Mean nearest-neighbour distance and surface energy across films with (001) faces

I ran PET-OMat-S calculations in UPET for 11 films with (001) faces, and the table collects their mean nearest-neighbour distance and surface energy.

| crystal | crystal structure | film | mean nearest-neighbour distance (Å) | surface energy (J/m²) |
|---|---|---|---|---|
| Pb3Se2S(001) | Immm | 6.4 Å | 2.9920 | 0.5 |
| CdSb4(001) | P2_1/c | 4.5 Å | 2.8295 | 0.2 |
| YP(001) | rock salt | 5.6 Å | 2.7780 | 0.7 |
| Na2InCuP2(001) | P-4m2 | 7.1 Å | 2.7646 | 0.2 |
| RhGe(001) | Pnma | 12.9 Å | 2.4659 | 1.4 |
| GaAs(001) | Pa-3 | 10.4 Å | 2.4375 | 0.4 |
| NiAs2(001) | Pnnm | 5.4 Å | 2.2850 | 1.0 |
| Hf2NbN3(001) | Immm | 4.7 Å | 2.1780 | 2.4 |
| Co3B(001) | Pnma | 6.5 Å | 1.9727 | 2.7 |
| RuWO4(001) | P-42_1m | 11.3 Å | 1.9308 | 1.9 |
| Al2O3(001) | C2/m | 16.5 Å | 1.7845 | 1.5 |

On the whole, surface energy falls as mean nearest-neighbour distance rises in this table, with some exceptions. Pb3Se2S(001) does not fit the trend. Compared with Na2InCuP2(001), its mean nearest-neighbour distance is larger (2.9920 Å against 2.7646 Å), while its surface energy is higher (0.5 J/m² against 0.2 J/m²).